### Crystals of space group Pmmn: band gaps

The 6 crystals of space group Pmmn in this table are compared by band gaps. The calculations used AM05 and were run in SIESTA 5.4.2. Structural relaxation preceded the calculations and was done with r2SCAN. No calculation is involved in the mean atomic mass, which follows from the composition given by the formula.

| crystal | mean atomic mass (u) | band gap (eV) |
|---|---|---|
| ZrHfO4 | 55.6 | 4.1 |
| Ag3Sn | 110.6 | 0.0 |
| HfTiO4 | 48.4 | 2.3 |
| Ag3Sb | 111.3 | 0.0 |
| Ta2O5 | 63.1 | 2.1 |
| HfGeO4 | 52.5 | 1.1 |

The 3 crystals that contain hafnium have a mean band gap of 2.5 eV. For the others the mean is 0.7 eV. In most of the table, where the band gap is larger, the mean atomic mass is lower. Compare ZrHfO4 (band gap 4.1 eV, mean atomic mass 55.6 u) with HfTiO4 (band gap 2.3 eV, mean atomic mass 48.4 u). The band gap is larger for ZrHfO4, but the mean atomic mass is higher, contrary to the tendency.